## Computed maximum atomic spin moment, lattice parameter a and density for crystals of space group P4/nmm that contain sulfur

We calculated the maximum atomic spin moment, lattice parameter a and density of 6 crystals of space group P4/nmm that contain sulfur. The calculations used PBEsol and were run in the unnamed code. The formula alone gives the mean atomic mass. No calculation was needed for it.

| crystal | max. spin moment of an atom (μB) | a (Å) | mean atomic mass (u) | density (g/cm³) |
|---|---|---|---|---|
| Sr2FeCuSO3 | 3.281 | 3.84 | 47 | 5.444 |
| LaCrAsS | 2.821 | 4.53 | 74 | 5.671 |
| CeCrAsS | 2.699 | 4.14 | 75 | 6.512 |
| ErS2 | 2.672 | 3.74 | 77 | 6.902 |
| YCrAsS | 2.662 | 4.44 | 62 | 5.197 |
| LuCrAsS | 2.587 | 4.41 | 83 | 7.303 |

At the top of the range in maximum atomic spin moment is Sr2FeCuSO3, with 3.281 μB. At the bottom is LuCrAsS, with 2.587 μB. As a tendency, the mean atomic mass is lower in crystals whose maximum atomic spin moment is larger. An exception to the trend: CeCrAsS has a larger maximum atomic spin moment than YCrAsS (2.699 μB against 2.662 μB), but a higher mean atomic mass (75 u against 62 u).

These calculations do not show whether all of these crystals can be made. Some exist only on paper.